# Calculated defect formation energy and density of states near the Fermi level for point defects in crystals that contain zirconium

For 9 point defects in crystals that contain zirconium, the defect formation energy and density of states near the Fermi level were calculated with PBEsol in VASP 6.6.1. The results are given below.

```
crystal    crystal structure                                                                     defect  defect formation energy (eV)  DOS within 0.4 eV of the Fermi level (states/eV per atom)
Zr6CN5                 P-3m1                                           C interstitial, cell of 37 atoms                           4.3                                                        0.3
ZrSi                    Cmcm                                          Si interstitial, cell of 25 atoms                           4.1                                                        0.4
Zr2TaC2N              I4/mmm                                           H interstitial, cell of 31 atoms                           1.2                                                        0.3
Zr3Hf3CN5               P2/m                          Hf-on-Zr antisite (next to 6 N), cell of 24 atoms                           0.0                                                        0.3
Zr4Co7Ge6              Im-3m                                               Zr vacancy, cell of 33 atoms                           3.7                                                        0.6
Zr3NbC4                 R-3m                          Nb-on-Zr antisite (site 2 of 2), cell of 32 atoms                           0.4                                                        0.3
Zr2Hf3N5                R-3m                                  N vacancy (site 1 of 3), cell of 29 atoms                           3.5                                                        0.3
Zr2Hf2N3                 R3m                                 Hf vacancy (3-fold site), cell of 27 atoms                           3.4                                                        0.4
Zr2Al                 I4/mcm  C interstitial, −0.8% biaxial strain in the (001) plane, cell of 25 atoms                          −0.4                                                        1.0
```

Sorting by density of states near the Fermi level does not produce any recognizable order in the defect formation energy. Of the crystals in the table, the C interstitial in Zr6CN5 has the highest defect formation energy, at 4.3 eV, and the C interstitial in Zr2Al has the lowest defect formation energy, at −0.4 eV. Defect energies are given for neutral defects, with atoms exchanged with the pure elements.